The table lists the maximum gap near the Fermi level and maximum atomic spin moment of 13 point defects in crystals that contain scandium, calculated with HSEsol in VASP. The geometries came from an earlier relaxation with r2SCAN.

```
crystal,crystal structure,defect,max. gap near the Fermi level (eV),max. spin moment of an atom (μB)
ScSbTe2Se,–,"Te-on-Sb antisite, sheet, cell of 35 atoms",0.6,0.236
ScInCu2O4,P-3m1,"N-doped, cell of 32 atoms",1.5,0.348
ScAlN2,R3m,"Sc vacancy, cell of 27 atoms",1.5,0.562
MgScSe2I,I-4m2,"Mn-doped, cell of 25 atoms",2.2,4.342
Sc2TaNbO8,P2,"Nb interstitial, cell of 25 atoms",2.6,1.149
MgScGaO4,Imma,"Ga vacancy, cell of 27 atoms",2.7,0.440
ScInO3,R-3,"In vacancy, cell of 39 atoms",2.7,0.648
ScAl5N6,C2/m,"C-doped, cell of 36 atoms",2.7,0.279
Sc2GaInO6,R3,"In vacancy, cell of 39 atoms",2.8,0.583
ScAl2BiO6,R3,"Bi vacancy, cell of 39 atoms",3.6,0.222
Sc2AlGaO6,R3,"Sc vacancy (site 1 of 2), cell of 39 atoms",4.1,0.635
Sc3InO6,Cm,11.1% Zn,4.2,0.238
YScSiO5,C2,"Cl-doped, cell of 32 atoms",5.1,0.446
```

The maximum atomic spin moment was largest for Mn-doped MgScSe2I, with 4.342 μB, and smallest for the Bi vacancy in ScAl2BiO6, with 0.222 μB. Sorting by the maximum atomic spin moment did not bring the maximum gap near the Fermi level into any clear order here. The maximum atomic spin moment hardly differed between the Te-on-Sb antisite in ScSbTe2Se (0.236 μB) and Sc3InO6 with 11.1% Zn (0.238 μB), while the maximum gap near the Fermi level did: 0.6 eV against 4.2 eV.